I ran PBEsol+D3(BJ) calculations in GPAW on 7 crystals that contain germanium to get their density and volume per atom. The table gives the results.

| crystal | structure | density (g/cm³) | volume per atom (Å³) |
|---|---|---|---|
| Fe2Ge | P6/mmm | 8.9 | 11.5 |
| FeGe2 | I4/mcm | 8.3 | 13.4 |
| Fe3Ge | Cu3Au type | 8.8 | 11.3 |
| Cu3Ge | P-6m2 | 8.9 | 12.3 |
| Mg5Ge | F-43m | 2.4 | 22.5 |
| Fe3Ge | Fm-3m | 9.0 | 11.0 |
| MgAl2Ge2 | P-3m1 | 3.9 | 18.9 |

In this set the volume per atom is smallest for Fe3Ge (Fm-3m) (11.0 Å³) and largest for Mg5Ge (22.5 Å³). As a rule, a larger volume per atom goes with a lower density in this table. Compare Cu3Ge with Fe3Ge (Cu3Au type): the first has the larger volume per atom (12.3 Å³ against 11.3 Å³) and still the higher density (8.9 g/cm³ against 8.8 g/cm³). The density follows from the mean atomic mass and the volume per atom: divide the first, in u, by the second, in Å³, and multiply by 1.6605 for g/cm³. Mean volume per atom: 11.8 Å³ over the 4 crystals that contain iron, 17.9 Å³ over the rest.